**Crystals of space group P3_121: formation energy and minimum direct gap**

For 6 crystals of space group P3_121, the table gives the formation energy and minimum direct gap as calculated with PBEsol using GPAW 26.7.0.

```
crystal  formation energy (eV/atom)  minimum direct gap (eV)
B2O3                          -2.42                     6.63
BPO4                          -2.31                     7.28
AlBiO4                        -1.50                     1.29
AlNO4                         -1.07                     5.69
CO2                           -0.88                     6.32
HgTe                          -0.08                     0.52
```

As a rule, the minimum direct gap is smaller where the formation energy is higher, with some exceptions. CO2 runs against this: its formation energy is higher than that of AlBiO4 (-0.88 eV/atom against -1.50 eV/atom), yet its minimum direct gap is larger (6.32 eV against 1.29 eV). The highest formation energy is found for HgTe and the lowest for B2O3, with -0.08 eV/atom and -2.42 eV/atom.